# Computed density of states near the Fermi level and work function for films that contain tantalum

The following table gives calculated density of states near the Fermi level and work function for 10 films that contain tantalum. The calculations used HISS and were carried out in the unnamed plane-wave code. Structural relaxation was done separately, with r2SCAN, ahead of the calculations reported here.

<table>
<tr><th>crystal</th><th>crystal structure</th><th>film</th><th>DOS within 0.2 eV of the Fermi level (states/eV per atom)</th><th>work function (eV)</th></tr>
<tr><td>Ta8Au(001)</td><td>I4/mmm</td><td>5.1 Å</td><td>0.768</td><td>3.729</td></tr>
<tr><td>Ta8Pd(100)</td><td>I4/mmm</td><td>9.6 Å</td><td>0.620</td><td>3.734</td></tr>
<tr><td>Zr2TaGe2(100)</td><td>P4/mbm</td><td>10.4 Å</td><td>0.527</td><td>3.800</td></tr>
<tr><td>Ta6Al7(10-11)</td><td>R-3m</td><td>13.1 Å</td><td>0.467</td><td>4.009</td></tr>
<tr><td>Ti2TaBi(110)</td><td>P4/mmm</td><td>9.8 Å</td><td>0.428</td><td>4.282</td></tr>
<tr><td>TaMoO4(100)</td><td>Cmmm</td><td>10.4 Å</td><td>0.271</td><td>4.344</td></tr>
<tr><td>Mg2TaPt3(110)</td><td>P4/mmm</td><td>8.1 Å</td><td>0.458</td><td>4.500</td></tr>
<tr><td>TiTa4Mo5(110)</td><td>P4/mmm</td><td>9.0 Å</td><td>0.610</td><td>4.861</td></tr>
<tr><td>Ta3WMo2(110)</td><td>P4/mmm</td><td>9.0 Å</td><td>0.609</td><td>4.932</td></tr>
<tr><td>Ta8Co(110)</td><td>I4/mmm</td><td>20.3 Å</td><td>0.681</td><td>5.100</td></tr>
</table>

Knowing the work function of a crystal in this set does not tell you much about its density of states near the Fermi level. The highest density of states near the Fermi level in the table belongs to Ta8Au(001), and the lowest density of states near the Fermi level belongs to TaMoO4(100).